## Computed lattice parameter a and minimum direct gap of crystals of the CsCl type

The table lists the lattice parameter a and minimum direct gap of 7 crystals of the CsCl type, which we calculate with PBEsol in SIESTA 5.4.2.

| crystal | a (Å) | minimum direct gap (eV) |
|---|---|---|
| TlBr | 3.9224 | 1.62 |
| MgO | 2.6438 | 3.36 |
| CsAu | 4.1308 | 1.33 |
| KCl | 3.7321 | 5.31 |
| CsBr | 4.2247 | 4.52 |
| LiBr | 3.4850 | 3.79 |
| KBr | 3.9278 | 4.33 |

The minimum direct gap ranges from 1.33 eV for CsAu to 5.31 eV for KCl. Across the table, the minimum direct gap gives no clear guide to the lattice parameter a.